### Calculated volume per atom and density of crystals that contain selenium

The volume per atom and density of 10 crystals that contain selenium were calculated with PBEsol in VASP 6.6.1 and are listed below. Unlike the other columns, the mean atomic mass is not a result of the calculations but of the formula.

| crystal | structure | volume per atom (Å³) | mean atomic mass (u) | density (g/cm³) |
|---|---|---|---|---|
| SnSe | wurtzite | 32.93 | 98.84 | 4.984 |
| InSbSe4 | C2 | 27.21 | 92.08 | 5.618 |
| Y3Te2Se | P-3m1 | 26.37 | 100.15 | 6.307 |
| ZnCd2Se3 | P3m1 | 26.27 | 87.85 | 5.553 |
| MgSe | P3m1 | 26.16 | 51.64 | 3.278 |
| In3Se | Cu3Au type | 25.51 | 105.86 | 6.891 |
| NaNbSe3 | cubic perovskite | 25.37 | 70.56 | 4.618 |
| CaSe | Cmcm | 25.30 | 59.52 | 3.907 |
| Sn3Se | Fm-3m | 24.44 | 108.78 | 7.391 |
| TaSe2 | CdI2 type | 21.36 | 112.96 | 8.782 |

In most cases, the crystal with the higher density also has the higher mean atomic mass. Counterexample: InSbSe4 and SnSe. Density: 5.618 g/cm³ and 4.984 g/cm³. Mean atomic mass: 92.08 u and 98.84 u. So InSbSe4 has the higher density and yet the lower mean atomic mass. Although the atoms of SnSe are heavier than those of InSbSe4, SnSe is less dense. Its volume per atom is 32.93 Å³, compared with 27.21 Å³ for InSbSe4, and this difference more than compensates for the greater mass. Range of the density: from 3.278 g/cm³ for MgSe to 8.782 g/cm³ for TaSe2.